## Volume per atom and minimum optical phonon frequency in a set of crystals of space group Cm that contain sulfur

Here I have collected volume per atom and minimum optical phonon frequency for 10 crystals of space group Cm that contain sulfur. All values were calculated with PBEsol, using the unnamed plane-wave code.

| crystal | volume per atom (Å³) | min. optical phonon at Γ (cm⁻¹) |
|---|---|---|
| Mg4Te3S | 30.262 | 37.7 |
| Ti3SeS2 | 15.038 | 163.1 |
| ZnCd3HgS5 | 23.610 | 28.8 |
| ZnCu2SnSe3S | 21.785 | 58.2 |
| CaCu2SiSeS3 | 19.876 | 50.7 |
| MgHgS2 | 23.846 | 25.7 |
| Ge3TeSeS | 22.492 | 59.6 |
| ZnAg2SnSe3S | 24.711 | 34.2 |
| MgCd5S6 | 24.319 | 43.0 |
| Bi2Sb2Te5S | 31.367 | 27.2 |

- The minimum optical phonon frequency is highest for Ti3SeS2, with 163.1 cm⁻¹, and lowest for MgHgS2, with 25.7 cm⁻¹.
- In most pairs of crystals, the one with the larger volume per atom has the lower minimum optical phonon frequency.
- Mg4Te3S and MgHgS2 go against this tendency. Mg4Te3S has the larger volume per atom (30.262 Å³ against 23.846 Å³), yet its minimum optical phonon frequency is higher (37.7 cm⁻¹ against 25.7 cm⁻¹).
- Comparing Ge3TeSeS with CaCu2SiSeS3 gives one more exception. The minimum optical phonon frequency of Ge3TeSeS is higher than that of CaCu2SiSeS3 (59.6 cm⁻¹ and 50.7 cm⁻¹), even though Ge3TeSeS has the larger volume per atom (22.492 Å³ and 19.876 Å³).